Below are calculated values of the band gap, lattice parameter a and formation energy for 12 crystals with the rock-salt structure, obtained with LAK in VASP.

```
crystal  band gap (eV)  a (Å)  formation energy (eV/atom)
KF                6.71   5.28                      −3.031
SrO               3.84   5.21                      −3.026
SrS               3.15   6.08                      −2.493
CaS               3.14   5.73                      −2.471
SrSe              2.87   6.32                      −2.307
LiCl              7.88   5.11                      −2.147
ScN               0.59   4.53                      −2.111
SrTe              2.33   6.79                      −1.908
ZrN               0.00   4.63                      −1.831
YP                0.00   5.73                      −1.813
CdTe              0.00   6.23                      −0.376
PtSb              0.00   5.60                      −0.297
```

Along SrO 3.84 eV, SrS 3.15 eV, SrSe 2.87 eV, SrTe 2.33 eV, with only one element changing down its group, the band gap goes down each time. On the whole, crystals with a larger band gap tend to have a lower formation energy, although the trend is not without exceptions. A counterexample is LiCl, whose band gap (7.88 eV) is larger than that of SrS (3.15 eV) but whose formation energy (−2.147 eV/atom) is higher than the value for SrS (−2.493 eV/atom).